### Maximum zone-centre phonon frequency without LO shift, minimum optical phonon frequency and volume per atom, crystals that contain calcium

Calculated maximum zone-centre phonon frequency without LO shift, minimum optical phonon frequency and volume per atom of 7 crystals that contain calcium. Method MACE-MPA-0, program MACE 0.3.16. Mean atomic mass: from the formula, not from the calculations.

| crystal | max. phonon at Γ, no LO shift (cm⁻¹) | mean atomic mass (u) | min. optical phonon at Γ (cm⁻¹) | volume per atom (Å³) |
|---|---|---|---|---|
| Ca3ZrSn2O9 (Cmmm) | 801 | 39.5 | -180 | 13.83 |
| Ca2HfNbO6 (P4/mmm) | 737 | 44.8 | -155 | 13.55 |
| Ca2TaBiO6 (P4/mmm) | 790 | 56.6 | -231 | 15.19 |
| SrCaTi2O6 (I-42m) | 801 | 31.9 | -114 | 11.88 |
| SrCaPb2Se6 (I-42m) | 262 | 101.6 | -105 | 32.05 |
| CaSc2ZrO6 (P2_1/c) | 720 | 31.7 | -88 | 13.14 |
| Ca3Ti2SnO9 (Cmmm) | 841 | 31.9 | -152 | 12.32 |

SrCaPb2Se6 tops the table in volume per atom with 32.05 Å³, and SrCaTi2O6 comes last with 11.88 Å³. Crystals with a larger volume per atom mostly have a higher mean atomic mass. CaSc2ZrO6 and SrCaTi2O6 go against this. CaSc2ZrO6 has the larger volume per atom (13.14 Å³ against 11.88 Å³) but a lower mean atomic mass (31.7 u against 31.9 u). Phonon frequencies listed as negative are imaginary. Where they occur, the structure is not stable in this form.